Calculated mean nearest-neighbour distance, electron affinity, surface energy and band gap for 6 films with (010) faces that contain oxygen are given in the table. The calculations used LDA as implemented in the unnamed plane-wave code.

```
crystal,crystal structure,film,mean nearest-neighbour distance (Å),electron affinity (eV),surface energy (J/m²),band gap (eV)
La2YScO6(010),Cm,3.7 Å,2.093,1.70,0.98,3.13
LuTaO4(010),Pc,5.0 Å,1.935,3.80,0.98,3.96
La3LuO6(010),Cm,3.8 Å,2.177,1.69,1.01,2.73
ZrTi3O8(010),Cmmm,9.8 Å,1.893,5.79,1.08,1.55
ZrSi3O8(010),Cmmm,9.4 Å,1.760,4.66,1.36,2.23
SnSiO4(010),Cmmm,15.9 Å,1.828,5.75,1.51,1.66
```

Crystals with a larger band gap tend to have a lower surface energy, although the trend is not strict. One departure from the trend: ZrSi3O8(010) has a larger band gap than ZrTi3O8(010) (2.23 eV versus 1.55 eV), while its surface energy is higher (1.36 J/m² versus 1.08 J/m²).